We calculated the surface energy, mean nearest-neighbour distance and electron affinity of 8 films with (001) faces that contain oxygen with PBE, using CP2K, and collected the results in the table.

```
crystal        crystal structure    film  surface energy (J/m²)  mean nearest-neighbour distance (Å)  electron affinity (eV)
ZrSiO4(001)               I4_1/a   5.3 Å                    0.9                                1.743                   3.476
CaWO4(001)                I4_1/a   8.6 Å                    0.4                                1.896                   3.563
ZnO(001)               rock salt   6.4 Å                    0.6                                2.155                   4.579
HfO2(001)                 rutile   8.0 Å                    2.1                                1.990                   1.841
GeSnO4(001)                 P2/c  10.1 Å                    1.3                                1.895                   6.420
TaNO(001)                 P2_1/c   7.6 Å                    1.5                                1.936                   4.945
Al2Ge2O7(001)               C2/c   4.6 Å                    1.3                                1.709                   3.307
GeO2(001)               P4_2/mnm   7.3 Å                    2.0                                1.863                   6.888
```

In this table, surface energy and electron affinity show no clear relation. Take the 3 crystals that contain germanium. Their mean electron affinity is 5.538 eV, against 3.681 eV for the others. GeO2(001) has the largest electron affinity, 6.888 eV, and HfO2(001) the smallest, 1.841 eV.